**Density and mean nearest-neighbour distance for crystals of space group I4/mmm**

For 6 crystals of space group I4/mmm I ran SevenNet-0 calculations in SevenNet. The table gives the resulting density and mean nearest-neighbour distance. Unlike the other columns, the mean atomic mass needs no calculation. The formula gives it.

```
crystal    density (g/cm³)  mean atomic mass (u)  mean nearest-neighbour distance (Å)
NaSn2                5.165                  86.8                               3.2281
PrAl2Ga2             5.468                  66.9                               2.7146
SrCo2Ge2             6.469                  70.1                               2.5211
Ba2Hf2SO5            7.510                  74.4                               2.3268
Nb4CN2               7.835                  58.8                               2.1885
Zr4HfC2N3            8.087                  60.9                               2.3137
```

The mean nearest-neighbour distance and the density tend to move in opposite directions here. Compare Zr4HfC2N3 and Nb4CN2. The mean nearest-neighbour distance of Zr4HfC2N3 is larger (2.3137 Å against 2.1885 Å), but its density, 8.087 g/cm³, is higher than that of Nb4CN2, 7.835 g/cm³.